## Density and volume per atom for a set of crystals that contain aluminium

Calculations with PBE in VASP gave the density and volume per atom of the 9 crystals that contain aluminium in this table. The formula alone fixes the mean atomic mass, so it is not a result of the calculations.

```json
[
  {"crystal": "Al4NiPt3 (R3)", "mean atomic mass (u)": 94, "density (g/cm³)": 10.908, "volume per atom (Å³)": 14.3},
  {"crystal": "Al3W2 (Fmmm)", "mean atomic mass (u)": 90, "density (g/cm³)": 9.534, "volume per atom (Å³)": 15.6},
  {"crystal": "Al2NiPd (P2_1/m)", "mean atomic mass (u)": 55, "density (g/cm³)": 6.671, "volume per atom (Å³)": 13.6},
  {"crystal": "ScTaAl2Si2 (C2)", "mean atomic mass (u)": 56, "density (g/cm³)": 5.612, "volume per atom (Å³)": 16.6},
  {"crystal": "AlGa (P-3m1)", "mean atomic mass (u)": 48, "density (g/cm³)": 4.554, "volume per atom (Å³)": 17.6},
  {"crystal": "AlGaIn2As2P2 (P1)", "mean atomic mass (u)": 67, "density (g/cm³)": 4.466, "volume per atom (Å³)": 25.0},
  {"crystal": "Rb2Al2Sb2O7 (P-3m1)", "mean atomic mass (u)": 45, "density (g/cm³)": 3.907, "volume per atom (Å³)": 19.0},
  {"crystal": "YAl2P (P6_222)", "mean atomic mass (u)": 43, "density (g/cm³)": 3.475, "volume per atom (Å³)": 20.8},
  {"crystal": "BaSrAl8 (C2/m)", "mean atomic mass (u)": 44, "density (g/cm³)": 3.165, "volume per atom (Å³)": 23.1}
]
```

The largest volume per atom belongs to AlGaIn2As2P2, at 25.0 Å³, and the smallest volume per atom to Al2NiPd, at 13.6 Å³. Crystals with a higher density mostly have a smaller volume per atom. AlGaIn2As2P2 and YAl2P go against it. Although the density of AlGaIn2As2P2 (4.466 g/cm³) is higher than that of YAl2P (3.475 g/cm³), its volume per atom (25.0 Å³) is larger than the 20.8 Å³ of YAl2P. Density is mean atomic mass over volume per atom. For AlGaIn2As2P2 the volume per atom is larger than for YAl2P, but the mean atomic mass, 67 u against 43 u, is larger by more, so AlGaIn2As2P2 is the denser. AlGa and AlGaIn2As2P2 nearly match in density (4.554 g/cm³, 4.466 g/cm³). In volume per atom they clearly do not (17.6 Å³, 25.0 Å³).